### The band gap and density of crystals that contain selenium

Using PBEsol as implemented in GPAW, the band gap and density were computed for 10 crystals that contain selenium. The table summarizes these values.

```
crystal             band gap (eV)  density (g/cm³)
TaPt2Te2Se4 (C2/m)          0.000              9.0
Ge3SnTe2Se2 (C2/m)          0.000              6.3
Zn2InCuSe4 (I-42m)          0.274              5.6
GaSe (I4/mcm)               0.000              5.6
BaTiSe3 (Amm2)              0.000              5.6
Ge4TeSeS2 (Pmmm)            0.000              5.4
SnSeS (R3m)                 0.444              5.2
BeCd3SeS3 (R3m)             1.476              4.8
LiGaSe2 (Ibam)              1.651              4.5
Mg3ZnSeS3 (Pmm2)            2.523              2.9
```

As a rule, though not without exceptions, the crystals whose density is higher are those whose band gap is smaller. A case that does not fit is that of Zn2InCuSe4 and Ge4TeSeS2. The density is 5.6 g/cm³ for Zn2InCuSe4 and 5.4 g/cm³ for Ge4TeSeS2, and the band gap is 0.274 eV and 0.000 eV, so the crystal with the higher density here has the larger band gap. The 3 crystals that contain tellurium have a mean band gap of 0.000 eV, compared with 0.910 eV for the others.